## Computed minimum optical phonon frequency and Fermi velocity for crystals that contain platinum

The 9 crystals that contain platinum in the table were treated with HSE06 in the unnamed code, and their minimum optical phonon frequency and Fermi velocity are given as calculated.

| crystal | min. optical phonon at Γ (cm⁻¹) | mean Fermi velocity (×10⁵ m/s) |
|---|---|---|
| PtSi2 (fluorite) | 262 | 8.7 |
| PtRhSi (half-Heusler) | 222 | 11.0 |
| PdPtSi (half-Heusler) | 180 | 7.5 |
| PtRu2 (Immm) | 128 | 6.4 |
| PtRu (P4/nmm) | 95 | 7.7 |
| PtRh (P4/nmm) | 87 | 5.1 |
| Au2Pt (Immm) | 82 | 10.8 |
| PdPt3 (I4/mmm) | 64 | 3.7 |
| PtSiGe (half-Heusler) | 63 | 11.0 |

Between the minimum optical phonon frequency and the Fermi velocity of these crystals there is no clear connection. Although the minimum optical phonon frequency is almost equal for the two crystals (64 cm⁻¹ for PdPt3, 63 cm⁻¹ for PtSiGe), they differ clearly in Fermi velocity (3.7 ×10⁵ m/s against 11.0 ×10⁵ m/s).